For 15 crystals of space group P-6m2 that contain oxygen, the table gives the mean nearest-neighbour distance, density of states near the Fermi level and formation energy as calculated with PBEsol in VASP 6.6.1.

\begin{tabular}{lrrr}
\hline
crystal & mean nearest-neighbour distance (Å) & DOS within 0.2 eV of the Fermi level (states/eV per atom) & formation energy (eV/atom) \\
\hline
Li2HfMoO4 & 2.0745 & 0.647 & -2.243 \\
Zr2SnO3 & 2.3116 & 0.516 & -2.226 \\
Ti2S2O & 2.2243 & 0.935 & -1.923 \\
Lu2MoN2O2 & 2.1330 & 0.304 & -1.882 \\
MnGa2GeO6 & 1.9266 & 0.153 & -1.583 \\
Ga2CdSiO6 & 1.8729 & 0.057 & -1.573 \\
Li2VAgO4 & 1.9065 & 0.195 & -1.566 \\
Ga2NiSnO6 & 1.9610 & 0.115 & -1.348 \\
SrIr2PbO6 & 2.1662 & 0.463 & -1.204 \\
ScTaGeO & 2.4034 & 0.754 & -1.175 \\
Li2AgSbO4 & 2.0596 & 0.236 & -1.116 \\
Nb4N2O & 2.1264 & 0.554 & -1.001 \\
ZnCoO2 & 1.9423 & 0.500 & -0.963 \\
Ga2CO & 2.0148 & 0.091 & -0.406 \\
Ru2CO & 2.0944 & 0.890 & 0.166 \\
\hline
\end{tabular}

On the whole, the mean nearest-neighbour distance is larger where the density of states near the Fermi level is higher. Against this tendency, Li2HfMoO4 has a higher density of states near the Fermi level than SrIr2PbO6 (0.647 states/eV per atom against 0.463 states/eV per atom) and still a smaller mean nearest-neighbour distance (2.0745 Å against 2.1662 Å). For the mean nearest-neighbour distance, the extremes are ScTaGeO at 2.4034 Å and Ga2CdSiO6 at 1.8729 Å. Whether each of these crystals can be made is not shown by calculations of this kind, and a few of them exist only on paper.